Band gaps calculated for crystals that contain arsenic

For 11 crystals that contain arsenic, the band gaps were calculated with PBEsol+SOC using GPAW, and the results are collected in the table. Structural relaxation had been carried out earlier with PBE, and the relaxed structures were used as given. The mean atomic mass in the table was not a result of the calculations but followed from the formula of each crystal.

| crystal | structure | mean atomic mass (u) | band gap (eV) |
|---|---|---|---|
| Ta3As5 | Pmmm | 114.68 | 0.0 |
| In2SbAs | R-3m | 106.58 | 0.0 |
| RuSbAs | Pmn2_1 | 99.25 | 0.0 |
| Nb4AsP3 | C2 | 67.43 | 0.0 |
| Ga4As3P | Amm2 | 66.83 | 0.3 |
| Ga2AsP | R3m | 61.34 | 0.6 |
| CaV2As2 | P-3m1 | 58.36 | 0.0 |
| Ga3AsP2 | Imm2 | 57.67 | 1.0 |
| AlGa3As2P2 | Cm | 55.99 | 0.9 |
| Al4As3P | Amm2 | 45.46 | 1.1 |
| AlB2AsP2 | P3m1 | 30.91 | 0.4 |

Although their mean atomic mass was almost equal, at 58.36 u for CaV2As2 and 57.67 u for Ga3AsP2, the band gap differed clearly, with 0.0 eV for CaV2As2 and 1.0 eV for Ga3AsP2. Across the table, the band gap was generally smaller for crystals whose mean atomic mass was higher. The tendency did not hold for Ga3AsP2 and AlB2AsP2. Although the mean atomic mass of Ga3AsP2 was higher (57.67 u, compared with 30.91 u), its band gap came out larger (1.0 eV, compared with 0.4 eV).